The degree of spin polarisation near the Fermi level and net spin moment per atom of 10 crystals of two elements are listed below. They were computed with Quantum ESPRESSO, using WC. Before these calculations, the structures were relaxed with PBEsol. The column with the mean atomic mass is not a computed result. It is derived from the formula.

\begin{tabular}{lrrrr}
\hline
crystal & structure & mean atomic mass (u) & degree of spin polarisation (\%) & net moment per atom (μB) \\
\hline
MnNi3 & Cu3Au type & 58 & 8.50 & 1.154 \\
FeSn2 & I4/mcm & 98 & 23.46 & 0.482 \\
CrAs & NiAs type & 63 & 23.50 & 1.137 \\
TiN & WC type & 31 & 27.78 & 0.201 \\
Co3Si2 & P-6m2 & 47 & 28.77 & 0.283 \\
MnN & wurtzite & 34 & 42.20 & 0.621 \\
Co3Rh2 & Fmmm & 77 & 49.98 & 1.251 \\
MnTe & wurtzite & 91 & 70.77 & 2.452 \\
CoNi3 & P6\_3/mmc & 59 & 79.54 & 0.959 \\
CoAg2 & fluorite & 92 & 84.95 & 0.588 \\
\hline
\end{tabular}

The degree of spin polarisation near the Fermi level ranges from 8.50 % for MnNi3 to 84.95 % for CoAg2. The degree of spin polarisation near the Fermi level does not follow the mean atomic mass in any clear way in this table. Compare MnNi3 with CoNi3. Their values of mean atomic mass are close, at 58 u and 59 u. Their values of degree of spin polarisation near the Fermi level are not: 8.50 % and 79.54 %.